For 11 single layers, the band gap, electron affinity and ionisation energy were calculated with LDA using SIESTA, and the results are collected in the table. Before these calculations, the structures were relaxed with r2SCAN.

| crystal | band gap (eV) | electron affinity (eV) | ionisation energy (eV) |
|---|---|---|---|
| Zr3Se2S4 | 0.9 | 5.4 | 6.292 |
| Zr2PtSe2S4 | 1.1 | 5.2 | 6.218 |
| ZrPt2Se2S4 | 1.1 | 4.9 | 6.063 |
| B2AsN | 1.2 | 4.2 | 5.413 |
| Ga2TeS | 1.4 | 4.3 | 5.694 |
| In6Se5S | 1.4 | 4.6 | 6.029 |
| Pt3Se2S4 | 1.6 | 4.7 | 6.260 |
| B2PN | 1.7 | 3.9 | 5.666 |
| Al6Se5S | 1.9 | 3.9 | 5.795 |
| Ga6Se5S | 1.9 | 4.0 | 5.901 |
| Ga2SeS | 2.2 | 3.9 | 6.100 |

In this set, the ionisation energy was highest for Zr3Se2S4, with 6.292 eV, and lowest for B2AsN, with 5.413 eV. The electron affinity and the ionisation energy mostly rose together: crystals with a larger electron affinity generally showed a higher ionisation energy. Against this tendency, Ga2TeS had a larger electron affinity than Ga2SeS (4.3 eV against 3.9 eV) but an ionisation energy that was lower (5.694 eV against 6.100 eV). Another exception was found for B2AsN and Al6Se5S. Although the electron affinity of B2AsN was larger (4.2 eV, compared with 3.9 eV for Al6Se5S), its ionisation energy of 5.413 eV was lower than the 5.795 eV of Al6Se5S. We compared the 8 crystals that contain selenium with the rest: their mean ionisation energy was 6.082 eV, compared with 5.591 eV for the others.